**Formation energy and band gap of crystals of space group Pm-3m that contain sulfur**

Using PBE in Quantum ESPRESSO, the formation energy and band gap were calculated for 6 crystals of space group Pm-3m that contain sulfur, and the results are tabulated below. Mean atomic masses are taken from the formulae, not from the calculations.

| crystal | mean atomic mass (u) | formation energy (eV/atom) | band gap (eV) |
|---|---|---|---|
| Zn4Se3S | 66.3 | -0.4062 | 0.0 |
| Y4PS3 | 60.3 | -1.9890 | 0.0 |
| Sc4SN3 | 31.7 | -1.6858 | 0.0 |
| Ba3MgS4 | 70.6 | -1.7371 | 0.7 |
| BaCa3S4 | 48.2 | -2.0524 | 2.1 |
| Ba3CaS4 | 72.5 | -2.0525 | 2.2 |

As a tendency, a larger band gap goes with a lower formation energy. Compare Ba3MgS4 with Y4PS3: the band gap is 0.7 eV against 0.0 eV, so larger for Ba3MgS4, while the formation energy of Ba3MgS4 is higher, -1.7371 eV/atom against -1.9890 eV/atom. The highest formation energy belongs to Zn4Se3S and the lowest formation energy to Ba3CaS4.